**Calculated distance to the site's neighbours, substitution energy and change in volume per atom of point defects in crystals that contain iodine**

For 10 point defects in crystals that contain iodine we ran MACE-MPA-0+D3(BJ) calculations in MACE. The table shows the resulting distance to the site's neighbours, substitution energy and change in volume per atom.

```
crystal    crystal structure                                                                 defect  mean distance to neighbours (Å)  substitution energy (eV)  change in volume (%)
BiI                     C2/m                                              S-doped, cell of 24 atoms                            2.633                      0.70                 -2.43
MnPbI4                  R-3m                                             Cl-doped, cell of 24 atoms                            2.664                     -0.54                 -1.52
CdI2                  P6_3mc                                              S-doped, cell of 24 atoms                            2.569                      1.29                 -1.44
Cs2SnI5Br               I4mm                                             Nb-doped, cell of 36 atoms                            2.753                     -0.52                 -1.07
ZrI2Cl2                 P2/c                                             Se-doped, cell of 30 atoms                            2.595                      1.80                 -0.67
TiIN                    Pmmn                                             Br-doped, cell of 24 atoms                            2.621                     -0.50                 -0.24
SbSI                    Pnma                                             Cl-doped, cell of 24 atoms                            2.795                     -0.36                 -0.15
Sb2SeSI2              P2_1/m                                             Pb-doped, cell of 24 atoms                            2.917                     -0.46                 -0.07
PbI2               CdI2 type  Ga-doped, −0.75% biaxial strain in the (0001) plane, cell of 27 atoms                            3.149                      1.01                  0.06
SbSeI                   Pnma                                             Bi-doped, cell of 24 atoms                            3.020                      0.98                  1.31
```

Among these crystals, Bi-doped SbSeI has the largest change in volume per atom (1.31 %) and S-doped BiI the smallest (-2.43 %). If you compare pairs of crystals, the one with the larger change in volume per atom mostly also has the larger distance to the site's neighbours. The tendency does not hold for Se-doped ZrI2Cl2 and Cl-doped MnPbI4. The change in volume per atom of Se-doped ZrI2Cl2 is -0.67 % and that of Cl-doped MnPbI4 is -1.52 %, but the distance to the site's neighbours of Se-doped ZrI2Cl2 (2.595 Å) is smaller than that of Cl-doped MnPbI4 (2.664 Å). We see the same kind of exception with S-doped CdI2 and S-doped BiI. With -1.44 %, S-doped CdI2 has a larger change in volume per atom than S-doped BiI at -2.43 %, but S-doped CdI2 has a distance to the site's neighbours of 2.569 Å, which is smaller than the 2.633 Å found for S-doped BiI. The mean change in volume per atom is 0.36 % for the 3 crystals that contain antimony and -1.04 % for all others.